Here we compare longitudinal speed of sound and Young's modulus for 15 crystals that contain indium. The values come from calculations with PBE, run in the unnamed code.

```
crystal	structure	longitudinal speed of sound (km/s)	Young's modulus (GPa)
InCd3	Cu3Au type	2.351	12.6
In2HgS4	P-42m	3.298	42.0
In2SbAs	R3m	3.600	54.1
Li2In	Cmcm	3.741	45.2
In6SbAs5	Pm	3.807	60.4
In2Ag3BiO6	C2/m	4.344	74.9
GaIn3As2P2	Fmm2	4.453	78.5
In4AsP3	P-43m	4.483	75.6
In6AsP5	C222	4.553	77.1
InP	wurtzite	4.686	78.8
Ga4In2As3P3	Cm	4.878	94.8
GaIn2N3	Cm	5.826	167.9
ScAlIn4N6	Cm	6.029	149.9
AlIn6N7	C2/m	6.149	243.4
In4SiGe3O14	R-3m	6.826	211.5
```

There is a tendency here. Crystals with a higher Young's modulus mostly show a higher longitudinal speed of sound too. Take In2SbAs and Li2In. In2SbAs has the higher Young's modulus, 54.1 GPa against 45.2 GPa. But its longitudinal speed of sound is lower, 3.600 km/s against 3.741 km/s. Compare the two ends. In4SiGe3O14 shows the highest longitudinal speed of sound, 6.826 km/s. InCd3 shows the lowest longitudinal speed of sound, 2.351 km/s. Group the crystals by whether they contain nitrogen. There are 3 that do, with a mean longitudinal speed of sound of 6.001 km/s. The others have a mean of 4.252 km/s.